# Crystals that contain arsenic: calculated mean nearest-neighbour distance and formation energy

For this exercise we took 20 crystals that contain arsenic and calculated their mean nearest-neighbour distance and formation energy with PBEsol, using VASP. The results are in the table. Unlike the other columns, the mean atomic mass needed no calculation. We worked it out from the formula.

| crystal | structure | mean nearest-neighbour distance (Å) | mean atomic mass (u) | formation energy (eV/atom) |
|---|---|---|---|---|
| BiAs | NiAs type | 2.99 | 142.0 | 0.0781 |
| InAs | Immm | 2.83 | 94.9 | -0.0641 |
| K3Na3Cu6As4 | Cm | 2.68 | 54.2 | -0.2441 |
| GaIn4Sb3As2 | Cm | 2.63 | 104.4 | -0.1193 |
| EuZn2AsP | P3m1 | 2.56 | 77.7 | -0.7169 |
| AlGa3Bi2As2 | Cmm2 | 2.56 | 100.5 | -0.0788 |
| IrAs | NiAs type | 2.55 | 133.6 | -0.1074 |
| Ca6AsPN2 | P4/mmm | 2.54 | 37.4 | -1.1325 |
| Pd3As2Se2 | C2/m | 2.49 | 89.6 | -0.2645 |
| PdAs | Cmc2_1 | 2.49 | 90.7 | -0.3389 |
| Al2GaSb3As4P2 | Cm | 2.49 | 70.9 | -0.1005 |
| LiAgAsCl | Pmmn | 2.48 | 56.3 | -0.6519 |
| Cd2SiSnAs4 | Ama2 | 2.45 | 83.9 | -0.0532 |
| Mn3Pd3AsP2 | P-6 | 2.43 | 69.0 | -0.3357 |
| CoAgSi2As2 | R3m | 2.42 | 62.1 | 0.0457 |
| Ga8As5P3 | R3m | 2.40 | 64.1 | -0.3384 |
| Li16Ta2As8O | R-3 | 2.39 | 40.3 | -0.7644 |
| AlGa5As4P2 | P1 | 2.39 | 61.4 | -0.3604 |
| Ba2NbAsO6 | P4/mmm | 2.17 | 53.8 | -2.5553 |
| Al4AsN3 | Cm | 1.97 | 28.1 | -0.8803 |

Looking down the mean nearest-neighbour distance column, we found the largest value for BiAs (2.99 Å) and the smallest for Al4AsN3 (1.97 Å). The mean atomic mass and the mean nearest-neighbour distance tended to move together. Crystals whose mean atomic mass was higher mostly had a mean nearest-neighbour distance that was larger. Not all crystals followed this. Compared with K3Na3Cu6As4, Cd2SiSnAs4 had a higher mean atomic mass, 83.9 u against 54.2 u, and still a smaller mean nearest-neighbour distance, 2.45 Å against 2.68 Å.